### Net spin moment per atom, work function and density of states near the Fermi level in films with (11-20) faces, computed values

Below are net spin moment per atom, work function and density of states near the Fermi level for 11 films with (11-20) faces. All numbers come from PBE calculations run in VASP. The crystal structures were relaxed beforehand with PBEsol.

| crystal | crystal structure | film | net moment per atom (μB) | work function (eV) | DOS within 0.2 eV of the Fermi level (states/eV per atom) |
|---|---|---|---|---|---|
| MnPtSb2(11-20) | – | 8 Å, Pt at the surface | 0.556 | 4.849 | 0.61 |
| CoNiPd(11-20) | P3m1 | 7.8 Å | 0.953 | 4.526 | 1.19 |
| NiPd(11-20) | R-3m | 6.6 Å | 0.540 | 4.519 | 1.56 |
| Co2Cu3Ru(11-20) | – | 7 Å, Ru at the surface | 0.835 | 4.478 | 0.97 |
| CoRh(11-20) | R-3m | 9.1 Å | 1.202 | 4.464 | 1.49 |
| CoCu(11-20) | – | 7 Å, Co at the surface | 0.807 | 4.420 | 1.05 |
| AlCo2Cu3(11-20) | – | 7 Å, Al at the surface | 0.399 | 4.253 | 0.81 |
| FeCo(11-20) | R-3m | 7.5 Å | 2.151 | 4.105 | 1.17 |
| TiMnSb2(11-20) | – | 8 Å, Ti at the surface | 0.941 | 4.088 | 0.82 |
| TaVN2(11-20) | P-6m2 | 8.5 Å | 0.156 | 4.078 | 0.37 |
| KTiSe2(11-20) | R3m | 5.6 Å | 0.074 | 3.196 | 0.35 |

Sorting by density of states near the Fermi level puts the crystals roughly, but not strictly, in order of rising net spin moment per atom. Not every pair fits. NiPd(11-20) has 1.56 states/eV per atom for the density of states near the Fermi level and TiMnSb2(11-20) has 0.82 states/eV per atom, but the net spin moment per atom of NiPd(11-20) (0.540 μB) is smaller than that of TiMnSb2(11-20) (0.941 μB). Between KTiSe2(11-20) (0.074 μB) and FeCo(11-20) (2.151 μB) lies the whole spread of net spin moment per atom in this table.